**Minimum direct gaps of selected crystals that contain selenium**

The minimum direct gaps of 11 crystals that contain selenium were determined by rSCAN calculations in GPAW 26.7.0 and are presented below. Prior to these calculations, all structures had been relaxed using PBE. The mean atomic mass is not a computed quantity but follows directly from the chemical formula.

```
crystal,minimum direct gap (eV),mean atomic mass (u)
BeHg2Te2Se (I-4m2),0.29,124.1
ZnCdSeS (P3m1),1.55,72.2
ZnSe2 (Pa-3),1.33,74.4
Mg3ZnHg2Se6 (P3m1),0.90,84.4
ZnCd2Se3 (P3m1),1.00,87.9
MgCd2Se3 (I-4m2),1.53,81.0
GaCuSe2 (I-42d),0.31,72.8
MgZnSeS (R3m),2.38,50.2
ZnCdSeS (R3m),1.49,72.2
GaTlTeSe (C2),0.67,120.2
HgPbTeSe (Pmm2),1.18,153.6
```

Among the crystals considered, MgZnSeS has the largest minimum direct gap (2.38 eV), while BeHg2Te2Se has the smallest (0.29 eV). A larger minimum direct gap is, for the most part, accompanied by a lower mean atomic mass.

This tendency is not without exceptions. Although HgPbTeSe has the larger minimum direct gap (1.18 eV against 0.31 eV for GaCuSe2), its mean atomic mass of 153.6 u is higher than that of GaCuSe2, 72.8 u. Separating the 3 crystals that contain sulfur from the rest gives mean minimum direct gap values of 1.81 eV and 0.90 eV, respectively.